This table contains 17 crystals that contain niobium. Their minimum direct gaps were computed with PW91 in SIESTA 5.4.2. The geometries were taken from an earlier relaxation with PBEsol. The mean atomic mass follows from the composition and is therefore not a calculated result.

| crystal | structure | minimum direct gap (eV) | mean atomic mass (u) |
|---|---|---|---|
| TaNbCu2O6 | R-3 | 0.6 | 49.7 |
| K4NbBiCl12 | R-3m | 0.7 | 49.1 |
| Li2NbSbO6 | Amm2 | 1.5 | 32.5 |
| TaNbAg2O6 | R3 | 1.7 | 58.6 |
| K2TaNbO6 | R3m | 1.9 | 44.8 |
| LiTaNbAgO6 | R3 | 2.1 | 48.5 |
| RbLiTaNbO6 | R3m | 2.5 | 46.2 |
| YNbO4 | P-42_1m | 2.6 | 41.0 |
| Ba3Nb2PbO9 | P6_3/mmc | 2.9 | 63.3 |
| Li2TaNbO6 | R-3 | 3.0 | 38.4 |
| Ba2YNbO6 | Fm-3m | 3.0 | 55.2 |
| NaLiTaNbO6 | R3 | 3.1 | 40.0 |
| Li2NbSbO6 | R-3 | 3.2 | 32.5 |
| Ba2LaNbO6 | C2/m | 3.2 | 60.2 |
| Ba3SrNb2O9 | P6_3/mmc | 3.4 | 55.3 |
| Li2TaNbO6 | R3 | 3.5 | 38.4 |
| YNbO4 | P2/c | 3.6 | 41.0 |

In the present data, the mean atomic mass and the minimum direct gap are not related in any evident way.